Computed density of states at the Fermi level, density, mean nearest-neighbour distance and formation energy for a set of crystals of space group P-3m1

Listed: density of states at the Fermi level, density, mean nearest-neighbour distance and formation energy of 7 crystals of space group P-3m1. All values were calculated with LDA in VASP.

| crystal | DOS at the Fermi level (states/eV per atom) | density (g/cm³) | mean nearest-neighbour distance (Å) | formation energy (eV/atom) |
|---|---|---|---|---|
| Bi2SbTe3 | 0.6 | 8.305 | 3.1469 | -0.0533 |
| ZnPtGe2 | 0.4 | 9.791 | 2.5391 | -0.2142 |
| ZnPtSi2 | 0.4 | 8.149 | 2.4687 | -0.2427 |
| ZnPtSb2 | 0.4 | 10.035 | 2.6542 | -0.2816 |
| TiNbPb2Se6 | 0.2 | 7.340 | 2.6505 | -0.5972 |
| Ca2TiNbSe6 | 0.2 | 5.063 | 2.6509 | -1.1581 |
| Sr2TiNbSe6 | 0.2 | 5.606 | 2.7156 | -1.3170 |

The mean nearest-neighbour distance is of no clear help in judging the density of states at the Fermi level for these crystals. ZnPtSb2 (mean nearest-neighbour distance 2.6542 Å, density of states at the Fermi level 0.4 states/eV per atom) and TiNbPb2Se6 (mean nearest-neighbour distance 2.6505 Å, density of states at the Fermi level 0.2 states/eV per atom) match in the one property but not in the other.